## Calculated heat capacity at 300 K, elastic constant C12 and formation energy for crystals that contain zinc

Calculated with PBEsol in VASP: heat capacity at 300 K, elastic constant C12 and formation energy of 7 crystals that contain zinc.

| crystal | structure | isobaric heat capacity at 300 K (J/(K·mol of atoms)) | C12 (GPa) | formation energy (eV/atom) |
|---|---|---|---|---|
| ZnCu2GeS4 | I-42m | 22.61 | 71 | -0.4862 |
| MgZnBeTe3 | P3m1 | 23.05 | 31 | -0.4656 |
| ZnIn2Se4 | I-4 | 23.99 | 29 | -0.5602 |
| ZnCd2HgSe4 | P-4m2 | 24.08 | 33 | -0.4808 |
| ZnHgSe2 | R3m | 24.08 | 41 | -0.4018 |
| BaZnAsF | P4/nmm | 24.23 | 26 | -1.9170 |
| HfZn3 | Cu3Au type | 24.98 | 101 | -0.2017 |

-0.2017 eV/atom for HfZn3 is the highest formation energy listed. The lowest is -1.9170 eV/atom, for BaZnAsF. As a rule, where the formation energy is higher, the elastic constant C12 is higher too.

The tendency does not always hold. For MgZnBeTe3, the formation energy is higher than for ZnCu2GeS4 (-0.4656 eV/atom against -0.4862 eV/atom), and still its elastic constant C12 is lower (31 GPa against 71 GPa). Similar formation energy does not mean similar elastic constant C12. For ZnCu2GeS4 and ZnCd2HgSe4, the formation energy is -0.4862 eV/atom and -0.4808 eV/atom, the elastic constant C12 71 GPa and 33 GPa. Whether every one of these crystals can be made is not shown by such calculations. Some are known only on paper.